**Results for crystals that contain lead: shear modulus, bulk modulus and density**

Below are 8 crystals that contain lead with their shear modulus, bulk modulus and density, each calculated with rev-vdW-DF2 using Quantum ESPRESSO 7.5.

```
crystal  structure  shear modulus (GPa)  bulk modulus (GPa)  density (g/cm³)
PbS      rock salt                   32                  56             7.55
PbS      NiAs type                   26                  55             7.47
PbTe     rock salt                   25                  42             8.01
SnPb3O6         R3                   24                  51             8.31
PbSe     NiAs type                   23                  48             8.00
MgPbO2        P4mm                   14                  31             6.15
PbSe        P6_3mc                   12                  22             7.40
PbIBr         P3m1                    7                  14             5.92
```

The bulk modulus ranges from 14 GPa for PbIBr to 56 GPa for PbS (rock salt). A higher bulk modulus generally goes along with a higher shear modulus in this table, although the trend is not strict. Compared with PbTe, SnPb3O6 has a higher bulk modulus (51 GPa against 42 GPa) and still a shear modulus that is lower (24 GPa against 25 GPa).